This table holds calculated density of states near the Fermi level and formation energy for 9 crystals that contain hafnium. The method was PBEsol, and the program VASP.

| crystal | DOS within 0.2 eV of the Fermi level (states/eV per atom) | formation energy (eV/atom) |
|---|---|---|
| ZrHfNb2W2 (Imm2) | 0.90 | −0.05 |
| Hf6Ga2W (P-62m) | 0.70 | −0.21 |
| HfV2Si3 (Cmmm) | 0.60 | −0.37 |
| HfFeB (P-62m) | 0.47 | −0.67 |
| Hf3Ta3C4 (P3m1) | 0.47 | −0.59 |
| HfNiSiGe (P2_1/m) | 0.47 | −0.46 |
| ZrHfGeN (R3m) | 0.41 | −1.24 |
| Hf3N2 (R-3c) | 0.38 | −1.63 |
| ZrHf2WN4 (Cmmm) | 0.33 | −1.51 |

The density of states near the Fermi level ranges from 0.33 states/eV per atom for ZrHf2WN4 to 0.90 states/eV per atom for ZrHfNb2W2. In general, the formation energy is higher where the density of states near the Fermi level is higher. Compared with ZrHf2WN4, Hf3N2 has a higher density of states near the Fermi level, 0.38 states/eV per atom against 0.33 states/eV per atom. Its formation energy, however, is lower: −1.63 eV/atom against −1.51 eV/atom. The 3 crystals that contain nitrogen have a mean density of states near the Fermi level of 0.37 states/eV per atom. The others have a mean of 0.60 states/eV per atom.